The work function and maximum atomic spin moment given here for 8 films that contain sulfur are calculated values (r2SCAN, VASP). Atomic positions and cell parameters were taken from earlier relaxations with PBE.

```
crystal          crystal structure                    film  work function (eV)  max. spin moment of an atom (μB)
VNi2S2(10-11)                    –   8 Å, V at the surface                 3.8                              2.16
KNi2S2(101)                 I4/mmm                   3.7 Å                 4.3                              0.38
LiCrSeS(11-20)                 R3m                   3.6 Å                 5.0                              3.14
CeAsS(100)                  P4/nmm                   3.9 Å                 4.6                              0.86
EuS(001)                 rock salt                  11.7 Å                 2.4                              6.55
Ti5Se2S3(11-20)                  –  8 Å, Se at the surface                 3.9                              1.18
V4GaS8(001)                  F-43m                   9.7 Å                 5.1                              1.56
CrAgS2(11-20)                  R3m                   3.5 Å                 5.1                              3.11
```

In this set of crystals, the maximum atomic spin moment does not follow the work function in any clear way.